Calculated minimum direct gaps of crystals that contain copper

For 11 crystals that contain copper, the table reports minimum direct gaps as obtained from calculations with LDA. These calculations were carried out in FLEUR. The crystal structures were relaxed beforehand with PBEsol. The mean atomic mass is included for reference. It is obtained from the formula rather than computed.

```
crystal      structure  mean atomic mass (u)  minimum direct gap (eV)
NaCuS           P4/nmm                  39.5                    0.267
BaCu2S2         I4/mmm                  65.7                    0.346
CuBr       zinc blende                  71.7                    0.362
CuCl       zinc blende                  49.5                    0.525
GaInCu2O4         C2/m                  47.0                    0.751
CuI        zinc blende                  95.2                    1.094
AlInCu2O4         C2/m                  41.6                    1.222
NaTiCuN2         P-4m2                  32.5                    1.376
TaCu3Te4         P-43m                 110.2                    1.541
SrCuBiS3          Cmcm                  76.1                    1.577
AlCuO2        P6_3/mmc                  30.6                    2.521
```

The table shows no clear relation between the mean atomic mass and the minimum direct gap. The mean minimum direct gap is 1.498 eV over the 3 crystals that contain oxygen. Over all other crystals it is 0.886 eV.